**Films that contain yttrium: surface energy and electron affinity**

This table covers 17 films that contain yttrium. Its columns hold the surface energy and electron affinity, which we obtain from PBEsol calculations in the unnamed plane-wave code.

```
crystal          crystal structure    film  surface energy (J/m²)  electron affinity (eV)
YAl2N3(100)                 P2_1/m  11.1 Å                    2.9                   2.776
Y2GaInN4(11-20)               R-3m   8.4 Å                    1.9                   3.045
YAlInN3(11-20)                P3m1   4.8 Å                    2.1                   3.715
YTaO4(110)                    C2/c   9.5 Å                    1.1                   1.525
YScN2(010)                    C2/m   8.3 Å                    2.5                   2.681
YSc2N3(001)                   Immm   9.8 Å                    3.0                   3.522
YCN(010)                      C2/m   9.3 Å                    1.3                   2.664
YNbO4(100)                    P2_1   5.1 Å                    1.0                   4.037
Y2ZnNiO6(11-20)                R-3   8.1 Å                    1.2                   5.883
YSc2InN4(100)                I-4m2  11.6 Å                    1.1                   2.781
YScInN3(11-20)                P3m1   6.6 Å                    2.0                   2.925
LaY3O6(11-20)                 P3m1   3.7 Å                    1.1                   1.619
BaY2NiO5(100)                 Immm   5.6 Å                    1.4                   2.888
YAlO3(11-20)                  R-3c  10.5 Å                    1.4                   2.454
CeYAg2Se4(100)                C2/m  18.5 Å                    0.2                   3.773
Y2Hf2O7(010)                  C2/m  14.1 Å                    1.3                   2.069
SrYCoO4(100)                  I4mm   3.7 Å                    1.0                   2.973
```

Of all entries, Y2ZnNiO6(11-20) shows the largest electron affinity (5.883 eV), while YTaO4(110) shows the smallest electron affinity (1.525 eV). Here the surface energy gives no clear guide to the electron affinity.